**Computed density of states near the Fermi level and lattice parameter a of crystals of the Cu3Au type**

The values in the table were obtained from PW91 calculations in VASP and cover the density of states near the Fermi level and lattice parameter a of 9 crystals of the Cu3Au type.

```
crystal  DOS within 0.2 eV of the Fermi level (states/eV per atom)  a (Å)
FePt3                                                          1.2  3.917
Ti3Zn                                                          1.1  4.011
ZnPt3                                                          1.0  3.939
CrRh3                                                          1.0  3.788
ZrRh3                                                          0.9  3.959
FeNi3                                                          0.8  3.542
VRh3                                                           0.6  3.804
TaRh3                                                          0.6  3.896
Pt3Sn                                                          0.3  4.071
```

The density of states near the Fermi level did not follow the lattice parameter a in any clear way across these crystals. Of the crystals in the table, Pt3Sn had the largest lattice parameter a, at 4.071 Å, and FeNi3 the smallest lattice parameter a, at 3.542 Å.